Values of minimum optical phonon frequency, volume per atom and maximum zone-centre phonon frequency without LO shift for crystals that contain mercury

Listed here are the minimum optical phonon frequency, volume per atom and maximum zone-centre phonon frequency without LO shift of 15 crystals that contain mercury. Each value was computed with PBE in SIESTA.

| crystal | min. optical phonon at Γ (cm⁻¹) | volume per atom (Å³) | max. phonon at Γ, no LO shift (cm⁻¹) |
|---|---|---|---|
| LiHgO (P4/mmm) | 126.5 | 13.6 | 390 |
| Li3Hg (Fm-3m) | 188.9 | 16.6 | 391 |
| ZnHgS2 (P4/mmm) | -54.5 | 19.7 | 277 |
| Ba2HgO3 (C2/c) | 30.1 | 20.1 | 473 |
| Mg5Hg (P2/m) | 31.9 | 21.8 | 283 |
| ZnCdHgS3 (P3m1) | 28.4 | 24.6 | 316 |
| Zn2Hg2SeS3 (P3m1) | 19.1 | 24.6 | 317 |
| Cd2HgS3 (I-4m2) | 30.6 | 25.9 | 289 |
| ZnHgTeS (Pmm2) | 24.6 | 27.3 | 247 |
| Zn2HgTe2Se (P3m1) | 23.1 | 29.4 | 201 |
| Cd2HgSe3 (I-4m2) | 23.3 | 29.6 | 187 |
| HgCdSe2 (P3m1) | 24.6 | 30.5 | 176 |
| CaHgGeSe3 (P-6) | 31.7 | 32.2 | 295 |
| CdHg2Te2S (Imm2) | 20.1 | 33.2 | 223 |
| HgSb4 (P2_1/c) | 23.3 | 33.7 | 167 |

Crystals with a larger volume per atom mostly have a lower maximum zone-centre phonon frequency without LO shift. Not every pair fits. For CaHgGeSe3 the volume per atom is 32.2 Å³, for ZnHgTeS it is 27.3 Å³, so CaHgGeSe3 has the larger volume per atom. Its maximum zone-centre phonon frequency without LO shift, 295 cm⁻¹, is still higher than that of ZnHgTeS, 247 cm⁻¹. ZnCdHgS3 against ZnHgS2 is a further exception. For ZnCdHgS3 the volume per atom is 24.6 Å³, for ZnHgS2 it is 19.7 Å³, so ZnCdHgS3 has the larger volume per atom. The maximum zone-centre phonon frequency without LO shift of ZnCdHgS3 is 316 cm⁻¹, which is higher than 277 cm⁻¹. A negative entry in this table is an imaginary frequency. Such a frequency shows that this form of the structure is not stable.